Here are 8 crystals that contain oxygen with their transverse speed of sound, bulk modulus and minimum optical phonon frequency. The values come from CHGNet 0.3.0 calculations run in the chgnet package.

```
crystal                   transverse speed of sound (km/s)  bulk modulus (GPa)  min. optical phonon at Γ (cm⁻¹)
MoTe2O9 (Cmmm)                                         4.1                 116                          −177.48
Cr3NiO6 (R3)                                           3.3                 137                           143.28
ZrGeO4 (P2/c)                                          3.2                 159                           111.05
NbPbNO2 (P4/mmm)                                       2.7                 173                          −397.88
LaHf2CuO6 (P4/mmm)                                     2.3                 175                          −130.68
MgVO3 (cubic perovskite)                               3.5                 183                          −303.79
TaRuO4 (Cmmm)                                          2.1                 185                           −89.09
SiO2 (P4_2/mnm)                                        6.0                 208                           203.36
```

Sorting by minimum optical phonon frequency tells little about bulk modulus. The two look unrelated in this set. Of all the crystals here, MoTe2O9 has the lowest bulk modulus, 116 GPa, and SiO2 the highest, 208 GPa.

In the phonon table, a negative frequency is how an imaginary one is written. Where one shows up, the structure is unstable in this form.